Bulk modulus, transverse speed of sound and elastic constant C11 for crystals that contain sulfur

The table lists the bulk modulus, transverse speed of sound and elastic constant C11 of 11 crystals that contain sulfur, calculated with SevenNet-l3i5+D3(BJ) in SevenNet 0.13.0.

```
crystal	structure	bulk modulus (GPa)	transverse speed of sound (km/s)	C11 (GPa)
HgS	P6_3mc	55	1.23	71.4
CdHgS2	P3m1	57	1.43	75.1
Be3Cd3Se5S	P3m1	58	1.60	73.9
CdS	P6_3mc	58	1.62	75.8
Mg2CdHg2S5	I-4m2	56	1.67	79.5
Cs2CdS2O6	R-3m	32	1.90	78.1
Ba2Hf7S16	R-3	80	2.31	130.3
Na3LiS4	P-3m1	31	2.33	55.9
ZnS	P6_3mc	76	2.65	117.6
Al6Cd4SO12	I-43m	101	2.84	135.9
Mg4Al6SO12	I-43m	98	3.97	136.0
```

Transverse speed of sound and elastic constant C11 tend to rise together: a higher transverse speed of sound mostly means a higher elastic constant C11. Against this, Na3LiS4 has a higher transverse speed of sound than CdS (2.33 km/s against 1.62 km/s) but a lower elastic constant C11 (55.9 GPa against 75.8 GPa). The transverse speed of sound drops steadily as one element is replaced by the next heavier member of its group (ZnS 2.65 km/s, CdS 1.62 km/s, HgS 1.23 km/s).